The following table covers 13 crystals that contain manganese. The mean nearest-neighbour distance and elastic constant C12 given there were calculated in VASP 6.6.1 with LDA.

| crystal | structure | mean nearest-neighbour distance (Å) | C12 (GPa) |
|---|---|---|---|
| MnCoAgSn | F-43m | 2.66 | 155 |
| Mn2AuPd | Heusler | 2.66 | 163 |
| MnPt | CsCl type | 2.61 | 237 |
| MnPd | CsCl type | 2.60 | 182 |
| MnMo | CsCl type | 2.54 | 273 |
| Ti2MnCr | Heusler | 2.54 | 148 |
| MnCrAl2 | Heusler | 2.53 | 144 |
| MnZn | CsCl type | 2.51 | 156 |
| MnZn2Ni | P4/mmm | 2.48 | 73 |
| VMn | CsCl type | 2.44 | 142 |
| MnNi2 | CdI2 type | 2.40 | 218 |
| MnFe2 | CdI2 type | 2.40 | 224 |
| MnFe | CsCl type | 2.38 | 252 |

I see no clear relation between the mean nearest-neighbour distance and the elastic constant C12 in this table. Although the mean nearest-neighbour distance of MnMo and that of MnCrAl2 are almost equal, at 2.54 Å and 2.53 Å, their elastic constant C12 differs clearly: 273 GPa against 144 GPa.